For 11 crystals of space group Fm-3m, we calculated the band gap and Poisson's ratio. The calculations used PBE and were carried out in CP2K 2026.2.

| crystal | band gap (eV) | Poisson's ratio |
|---|---|---|
| K2MgZnF6 | 5.42 | 0.2663 |
| Cs2SrPbF6 | 4.86 | 0.2932 |
| SrCaSn2O6 | 0.93 | 0.2395 |
| K2ReI6 | 0.86 | 0.3156 |
| Sr6BiPN2 | 0.32 | 0.1695 |
| Sr6BiAsN2 | 0.30 | 0.1685 |
| Li3Bi | 0.24 | 0.1995 |
| Sr6BiSbN2 | 0.19 | 0.1679 |
| Ca6SnPbO2 | 0.00 | 0.1692 |
| K2WCl6 | 0.00 | 0.2924 |
| Ta3Nb | 0.00 | 0.3502 |

For this set of crystals, the Poisson's ratio does not track the band gap.

These results say nothing about whether each crystal can be made. Some of them are purely theoretical.